Point defects in crystals that contain aluminium: distance to the site's neighbours, density of states near the Fermi level and change in volume per atom from calculations

Each row is one of 9 point defects in crystals that contain aluminium, and the columns give the distance to the site's neighbours, density of states near the Fermi level and change in volume per atom. The numbers are calculated, using r2SCAN as implemented in GPAW.

```
crystal,crystal structure,defect,mean distance to neighbours (Å),DOS within 0.4 eV of the Fermi level (states/eV per atom),change in volume (%)
Ta3Al5,Pmmm,20% Sn,2.94,0.533,4.662
AlNi,CsCl type,25% Zn,2.48,0.488,-0.216
TiTaAl4,Amm2,25% Zr,2.88,0.384,1.800
Zn3Al5,P2/m,16.7% Mg,2.85,0.321,2.625
Al12W,Im-3,"In-doped, cell of 26 atoms",2.90,0.310,1.776
Al6CuPt2,P-3m1,16.7% Ge,2.79,0.307,0.057
YAl3,Cu3Au type,25% Ca,3.01,0.290,0.657
Ta4AlC3,P6_3/mmc,12.5% Ti,2.20,0.245,-1.241
Al6CoNi,P-6m2,16.7% Zn,2.39,0.190,-0.801
```

As a rough pattern, crystals with a larger change in volume per atom also tend to have a larger distance to the site's neighbours, though not every pair follows it. Zn3Al5 with 16.7% Mg and YAl3 with 25% Ca go against the trend. Zn3Al5 with 16.7% Mg has the larger change in volume per atom of the two (2.625 % versus 0.657 %), but its distance to the site's neighbours of 2.85 Å is smaller than the 3.01 Å we get for YAl3 with 25% Ca. Of all the crystals here, YAl3 with 25% Ca has the largest distance to the site's neighbours, at 3.01 Å, and Ta4AlC3 with 12.5% Ti has the smallest, at 2.20 Å.